# Calculated minimum optical phonon frequency, mean nearest-neighbour distance and maximum zone-centre phonon frequency without LO shift for crystals that contain tin

The values of minimum optical phonon frequency, mean nearest-neighbour distance and maximum zone-centre phonon frequency without LO shift below were calculated, not measured. They cover 9 crystals that contain tin and were obtained with PET-OMat-S in UPET.

| crystal | structure | min. optical phonon at Γ (cm⁻¹) | mean nearest-neighbour distance (Å) | max. phonon at Γ, no LO shift (cm⁻¹) |
|---|---|---|---|---|
| SiGe2Sn | P-4m2 | 65 | 2.5152 | 349 |
| Au5PdSn2 | Pmm2 | 16 | 2.8843 | 126 |
| MgSnSbP | I2_12_12_1 | 63 | 2.6478 | 309 |
| NiCuAgSn | Pmm2 | 49 | 2.6759 | 203 |
| TaFeSn2O6 | P4/mmm | -165 | 2.1266 | 708 |
| NiSnTe2 | R-3m | 66 | 2.7932 | 167 |
| CuAgSn2 | P-3m1 | 78 | 2.7166 | 182 |
| Cr3Mo3Sn2 | R32 | 82 | 2.5457 | 247 |
| Ni2Sn | P6_3/mmc | 34 | 2.5290 | 252 |

Where the mean nearest-neighbour distance is larger, the maximum zone-centre phonon frequency without LO shift is usually lower. The tendency does not hold for MgSnSbP and Cr3Mo3Sn2. MgSnSbP has a larger mean nearest-neighbour distance (2.6478 Å vs. 2.5457 Å). Its maximum zone-centre phonon frequency without LO shift is nonetheless higher (309 cm⁻¹ vs. 247 cm⁻¹). Of all entries, TaFeSn2O6 has the highest maximum zone-centre phonon frequency without LO shift (708 cm⁻¹). Au5PdSn2 has the lowest (126 cm⁻¹).

Some entries in the phonon table are negative. These are imaginary frequencies, listed with a minus sign. They show that the structure is unstable as given. Calculations of this kind do not show whether all of these crystals can be made. Some exist only on paper.